All Young's modulus, formation energy and elastic constant C11 values for the 14 crystals that contain tantalum below were calculated in UPET 0.3.1 at the PET-OMat-S level.

```
crystal	structure	Young's modulus (GPa)	formation energy (eV/atom)	C11 (GPa)
LiYTa	P6_3/mmc	54	0.4531	79.8
TiTa3Si4	Pm-3m	115	-0.1662	333.3
Ti2TaRu4W	P4/mmm	118	-0.3498	323.3
TaSiSn	P3_212	187	-0.0243	209.3
Ta6Al7	R-3m	216	-0.2493	280.9
TiTaSi	P3_212	216	-0.4081	280.6
TaW2Mo	P4/mmm	259	-0.0718	382.8
Hf2TaSi2	P4/mbm	261	-0.7964	324.0
TaNb3Co8	R3m	287	-0.1715	365.5
TaW6Mo	R-3m	323	-0.0551	436.2
Ta6AlSiC4	P-6m2	345	-0.5916	385.3
TaRu9W2	P-3m1	371	-0.0792	508.4
TiTaVC3	P3m1	454	-0.6757	517.4
TaW2C3	P-6m2	545	-0.2282	615.0
```

At one end of the range stands TaW2C3, whose elastic constant C11 of 615.0 GPa is the highest in the table, and at the other end LiYTa, with 79.8 GPa. In general, a higher Young's modulus goes along with a higher elastic constant C11 in this set. The tendency does not hold for every pair. TiTaSi has the higher Young's modulus (216 GPa against 115 GPa for TiTa3Si4), yet its elastic constant C11 of 280.6 GPa is lower than that of TiTa3Si4, at 333.3 GPa. It should be kept in mind that calculations like these leave open whether all of the crystals can be made, as some exist only on paper.